The table lists the calculated mean nearest-neighbour distance and density of 7 crystals that contain selenium, obtained with MACE-MPA-0 in MACE. Unlike the other quantities, the mean atomic mass is taken from the formula rather than calculated.

| crystal | structure | mean atomic mass (u) | mean nearest-neighbour distance (Å) | density (g/cm³) |
|---|---|---|---|---|
| Cu2GeSe3 | Cc | 72.77 | 2.41 | 5.4 |
| Cd5Se2S3 | R-3m | 81.62 | 2.79 | 6.2 |
| LiBiSe2 | R-3m | 93.47 | 2.88 | 6.3 |
| BeSe | P4_2/mnm | 43.99 | 2.25 | 3.9 |
| MgZn2TeSe2 | Cmc2_1 | 73.43 | 2.55 | 4.5 |
| In2SeS | P4/nmm | 85.17 | 2.83 | 5.8 |
| Mg5Zn3Se8 | R3m | 59.34 | 2.72 | 4.8 |

Crystals with a larger mean nearest-neighbour distance generally have a higher mean atomic mass. The tendency does not hold for Mg5Zn3Se8 and Cu2GeSe3: the mean nearest-neighbour distance of Mg5Zn3Se8 is larger (2.72 Å against 2.41 Å), while its mean atomic mass is lower (59.34 u against 72.77 u). The mean nearest-neighbour distance ranges from 2.25 Å for BeSe to 2.88 Å for LiBiSe2.